**Crystals of space group I4_1/amd: formation energy and band gap**

I calculated the formation energy and band gap for 17 crystals of space group I4_1/amd with PBEsol, using Quantum ESPRESSO, and list the results below. The mean atomic mass is not a calculated result but follows directly from the formula.

| crystal | formation energy (eV/atom) | mean atomic mass (u) | band gap (eV) |
|---|---|---|---|
| Li3AlN2 | -0.5119 | 12.64 | 0.5 |
| TiAl2 | -0.4483 | 33.94 | 0.0 |
| BaLi2O2 | -1.9862 | 36.64 | 2.8 |
| CrCdO4 | -1.5714 | 38.07 | 2.1 |
| CoNiSi4 | -0.5447 | 38.33 | 0.0 |
| V2N | -1.0225 | 38.63 | 0.0 |
| MoB2 | -0.3522 | 39.19 | 0.0 |
| ScAgO2 | -2.1128 | 46.21 | 0.3 |
| SrCl2 | -2.5076 | 52.84 | 5.5 |
| Al2CoRu | -0.6090 | 53.49 | 0.0 |
| VWSi4 | -0.4961 | 57.85 | 0.0 |
| BaSi2 | -0.4004 | 64.50 | 0.0 |
| Fe2PSe5 | 0.0636 | 67.19 | 0.0 |
| Mo2N | -0.4349 | 68.64 | 0.0 |
| YVSe4 | -0.9758 | 75.96 | 0.2 |
| WB | -0.4233 | 97.33 | 0.0 |
| Pt4SiGe | -0.5703 | 146.84 | 0.0 |

At the top end of formation energy is Fe2PSe5 with 0.0636 eV/atom. At the bottom end is SrCl2 with -2.5076 eV/atom. On the whole, the band gap falls as the formation energy rises, though not for every pair. Li3AlN2 and V2N go against this: Li3AlN2 has the higher formation energy of the two (-0.5119 eV/atom against -1.0225 eV/atom), yet its band gap is larger (0.5 eV against 0.0 eV). Mean formation energy: -1.8901 eV/atom for the 3 crystals that contain oxygen, -0.6595 eV/atom for the rest.